Calculations with PET-OMat-S in UPET give the Young's modulus, minimum optical phonon frequency, longitudinal speed of sound and density of 8 crystals of space group C2/c that contain oxygen. The table collects the results.

| crystal | Young's modulus (GPa) | min. optical phonon at Γ (cm⁻¹) | longitudinal speed of sound (km/s) | density (g/cm³) |
|---|---|---|---|---|
| ZnNiSi2O6 | 138.85 | 93.43 | 6.361 | 4.077 |
| SrNiSi2O6 | 160.27 | 39.96 | 6.828 | 4.186 |
| CdNiSi2O6 | 133.84 | 65.68 | 5.982 | 4.657 |
| Sr2MnO3 | 83.54 | 58.77 | 4.872 | 4.670 |
| SrCoGe2O6 | 116.17 | 72.30 | 5.575 | 4.932 |
| Ba2MnO3 | 78.72 | 49.51 | 4.364 | 5.514 |
| AlCuW2O8 | 194.05 | 83.69 | 5.861 | 7.431 |
| BiO2 | 86.42 | 50.54 | 3.516 | 8.954 |

The density reaches its maximum for BiO2 and its minimum for ZnNiSi2O6. The two values are 8.954 g/cm³ and 4.077 g/cm³. An inverse trend is visible. Crystals with a higher density mostly show a lower longitudinal speed of sound. Not every pair follows this. AlCuW2O8 has a density of 7.431 g/cm³, and Sr2MnO3 one of 4.670 g/cm³. The longitudinal speed of sound of AlCuW2O8 is higher, however, at 5.861 km/s compared with 4.872 km/s. The 3 crystals that contain silicon have a mean density of 4.307 g/cm³. For the others, the mean is 6.300 g/cm³.